Below are 10 crystals of four elements, each with its minimum direct gap and effective electron mass as calculated with LDA in SIESTA. Structure relaxation was done separately, with PBE+D3(BJ).

```
crystal       structure  minimum direct gap (eV)  electron mass (mₑ)
ZrHfSeS5             Pm                    0.860                0.29
ZrHfTi2O8          Pmm2                    2.187                0.89
HfTi2GeO8          Pmm2                    2.106                0.57
TaReMo2S8          Pmm2                    1.402                0.61
Nb2PbAs2O9       I4/mmm                    1.154                0.44
Sc2Bi2Te3Se3         Cm                    0.366                0.42
MgIn2SiO6         P-6m2                    0.654                0.19
MgPbSeS            P3m1                    0.426                0.25
Sb4Se3SI4            Pm                    1.287                0.30
ZrHfGe2O8          Pmm2                    0.889                0.26
```

Crystals with a larger minimum direct gap mostly have a larger effective electron mass too. ZrHfGe2O8 and Sc2Bi2Te3Se3 go against this. ZrHfGe2O8 has the larger minimum direct gap, 0.889 eV to 0.366 eV, while its effective electron mass of 0.26 mₑ is smaller than the 0.42 mₑ of Sc2Bi2Te3Se3. Not all of these crystals are necessarily makeable, and the calculations do not show which are. Some exist only on paper.